Below are 7 point defects in crystals that contain lithium. For each, the density of states near the Fermi level, change in volume per atom and distance to the site's neighbours were calculated. The calculations used LDA in GPAW.

```
crystal    crystal structure                      defect  DOS within 0.4 eV of the Fermi level (states/eV per atom)  change in volume (%)  mean distance to neighbours (Å)
Li2ScTa                 Pmm2                      25% Zn                                                      0.694                  -4.1                             2.85
Ba2LiOsO6              Fm-3m                     16.7% S                                                      0.522                  13.5                             2.26
LiCd                   Fd-3m  Mn-doped, cell of 32 atoms                                                      0.364                  -0.8                             2.80
Li5InTl                  R3m  Sn-doped, cell of 28 atoms                                                      0.305                  -0.2                             2.97
Li2AgSn              Heusler  Pb-doped, cell of 32 atoms                                                      0.277                   0.8                             2.76
LiAl2Pd              Heusler  Mn-doped, cell of 32 atoms                                                      0.275                  -0.8                             2.52
LiAlPI                   R3m                      25% Zn                                                      0.247                   1.3                             2.33
```

In change in volume per atom, Ba2LiOsO6 with 16.7% S leads the table with 13.5 %. Li2ScTa with 25% Zn comes last with -4.1 %. The distance to the site's neighbours tends to fall as the change in volume per atom rises. It is mostly smaller where the change in volume per atom is larger. Sn-doped Li5InTl and Mn-doped LiCd break the tendency. With -0.2 %, the change in volume per atom of Sn-doped Li5InTl is larger than the -0.8 % of Mn-doped LiCd. Its distance to the site's neighbours, 2.97 Å, is larger than the 2.80 Å of Mn-doped LiCd.